The maximum atomic spin moments shown here were calculated for 14 crystals of space group P-6m2 with VASP at the r2SCAN level. The geometries come from a prior relaxation with rev-vdW-DF2. Unlike the other values, the mean atomic mass comes directly from the formula.

| crystal | mean atomic mass (u) | max. spin moment of an atom (μB) |
|---|---|---|
| ReWTe4 | 146.74 | 1.00 |
| ReMoTe4 | 132.09 | 1.01 |
| ReWSe4 | 114.32 | 0.93 |
| VMo3Te8 | 113.30 | 1.20 |
| VMoTe4 | 109.55 | 1.21 |
| VReTe2Se2 | 108.38 | 1.06 |
| CrSbI | 100.22 | 3.93 |
| ReMoSe4 | 99.67 | 0.94 |
| MoPI | 84.61 | 1.71 |
| NbFeSe4 | 77.44 | 2.48 |
| VReSe2S2 | 76.54 | 0.97 |
| CrPI | 69.96 | 3.82 |
| VMnBr2N2 | 48.95 | 4.38 |
| Cu2NCl | 44.14 | 0.70 |

The table shows no clear relation between maximum atomic spin moment and mean atomic mass. The largest maximum atomic spin moment belongs to VMnBr2N2 with 4.38 μB, the smallest maximum atomic spin moment to Cu2NCl with 0.70 μB. Crystals that contain iodine, 3 in number, average 3.15 μB in maximum atomic spin moment, compared with 1.44 μB for the rest. Some of these crystals exist only on paper. Calculations like these cannot tell whether each of them can be made.